The table lists 14 crystals that contain iron. For each, the Fermi velocity, maximum atomic spin moment and density come from revTPSS calculations run in VASP.

```
crystal	structure	mean Fermi velocity (×10⁵ m/s)	max. spin moment of an atom (μB)	density (g/cm³)
Fe2CoSi	F-43m	4.6	2.626	7.8
Fe2CoGe	F-43m	4.0	2.644	9.0
Fe3As	Cu3Au type	3.7	2.567	8.3
FeNi	R-3m	3.7	2.536	8.8
FePd	WC type	3.4	2.865	10.1
FePt	CsCl type	3.4	3.012	15.1
Fe3Sn	Cu3Au type	3.3	2.375	8.9
Fe2CoSn	F-43m	3.3	2.697	9.4
MnFe	CsCl type	3.2	1.557	8.6
FePd	CsCl type	3.0	3.078	9.9
GaFe3	Cu3Au type	3.0	2.352	8.4
FeNi	CsCl type	2.7	2.785	8.6
GaFe2Co	F-43m	2.7	2.519	8.9
Fe2PBr	R-3m	1.7	1.006	6.3
```

In most cases, the crystal with the higher density also has the larger maximum atomic spin moment. Not every pair follows the tendency. Fe3Sn has a higher density than Fe2CoSi (8.9 g/cm³ against 7.8 g/cm³), yet its maximum atomic spin moment of 2.375 μB is smaller than the 2.626 μB of Fe2CoSi. Along FeNi (CsCl type) 2.785 μB, FePd (CsCl type) 3.078 μB, FePt 3.012 μB, where only one element moves down a group, the maximum atomic spin moment does not change in one direction.